**Formation energy, shear modulus, longitudinal speed of sound and Debye temperature across a set of crystals that contain nickel**

What follows is a table of 7 crystals that contain nickel together with their formation energy, shear modulus, longitudinal speed of sound and Debye temperature. The values are not measured but calculated, using MACE-MPA-0 as implemented in MACE.

```
crystal	formation energy (eV/atom)	shear modulus (GPa)	longitudinal speed of sound (km/s)	elastic Debye temperature (K)
ZrNi2Sn (P6_3/mmc)	-0.555	77.05	5.6	397.5
Ni2SiGe (Pmc2_1)	-0.395	66.93	5.8	437.9
MnNi6Sn (P4/mmm)	-0.145	85.83	5.7	446.4
MnFe2Ni7Pd2 (Pmm2)	-0.081	89.48	5.8	455.5
Fe5Co2NiPt2 (P2/m)	-0.075	69.21	5.0	358.0
Co2NiCu (Cmmm)	0.103	92.87	6.0	480.1
Co2NiRu (P3m1)	0.121	103.63	6.0	475.1
```

A tendency can be seen between the two properties, in that a higher formation energy usually comes with a higher shear modulus. A departure from this tendency is seen for Fe5Co2NiPt2 and MnNi6Sn. Of the two, Fe5Co2NiPt2 has the higher formation energy, -0.075 eV/atom compared with -0.145 eV/atom, whereas its shear modulus, 69.21 GPa, is lower than the 85.83 GPa of MnNi6Sn. Grouping the crystals shows a mean formation energy of 0.050 eV/atom for the 3 that contain cobalt, set against -0.294 eV/atom for all the others.